# Calculated outward shift of the neighbours and maximum shift of a host atom of point defects in crystals that contain gold

The table covers 19 point defects in crystals that contain gold. Each row gives the outward shift of the neighbours and maximum shift of a host atom as calculated with PBE in VASP.

```
crystal     crystal structure                                                                          defect  mean outward shift of neighbours (Å)  max. shift of a host atom (Å)
InAu2BiSb2                R3m                                      Au vacancy (8-fold site), cell of 23 atoms                                 -0.18                          0.487
MgBe4Au3                   R3                                             Mg-on-Au antisite, cell of 32 atoms                                  0.06                          0.431
LaAu2Si2               I4/mmm                                             La-on-Au antisite, cell of 25 atoms                                  0.24                          0.243
MgAu                CsCl type                                             Mg-on-Au antisite, cell of 32 atoms                                  0.11                          0.158
CrAuO2                   R-3m                                             Cr-on-Au antisite, cell of 28 atoms                                 -0.07                          0.072
LaMgAlAu                F-43m                                             La-on-Al antisite, cell of 32 atoms                                  0.15                          0.184
Ag3Au              Cu3Au type                                                    Ag vacancy, cell of 31 atoms                                 -0.04                          0.051
KNa2AuO2                 Pnnm                                                     O vacancy, cell of 23 atoms                                 -0.04                          0.360
Cu2Au               CdI2 type                                                    Au vacancy, cell of 26 atoms                                 -0.05                          0.077
Mg5Au                     R32                     Au-on-Mg antisite (next to 3 Au and 9 Mg), cell of 24 atoms                                 -0.03                          0.288
Au5Sn                     R32                     Sn-on-Au antisite (next to 9 Au and 3 Sn), cell of 24 atoms                                  0.04                          0.171
Ag2AuIr                  Pmm2                                                    Ir vacancy, cell of 31 atoms                                 -0.02                          0.203
Cu3Au              Cu3Au type                                                    Cu vacancy, cell of 31 atoms                                 -0.02                          0.063
Au2Bi             cubic Laves                                                    Au vacancy, cell of 23 atoms                                 -0.11                          0.118
AuSb2                    Pa-3                                                    Au vacancy, cell of 23 atoms                                 -0.21                          0.255
Mg2Cu3Au                 R-3m  Au-on-Cu antisite, −0.75% biaxial strain in the (0001) plane, cell of 24 atoms                                  0.05                          0.115
InAgAu3                  P3m1                      Au vacancy (next to 2 Ag, 6 Au and 3 In), cell of 29 atoms                                 -0.15                          0.344
CuAu                   P4/mmm                                             Au-on-Cu antisite, cell of 32 atoms                                  0.05                          0.076
Ta5AuS                  F-43m                                                    Au vacancy, cell of 27 atoms                                 -0.02                          0.159
```

The outward shift of the neighbours ranges from -0.21 Å for the Au vacancy in AuSb2 up to 0.24 Å for the La-on-Au antisite in LaAu2Si2. For this set, knowing the maximum shift of a host atom tells you little about the outward shift of the neighbours. Averaged over the 5 entries that contain magnesium, the outward shift of the neighbours is 0.07 Å. The remaining crystals average -0.04 Å.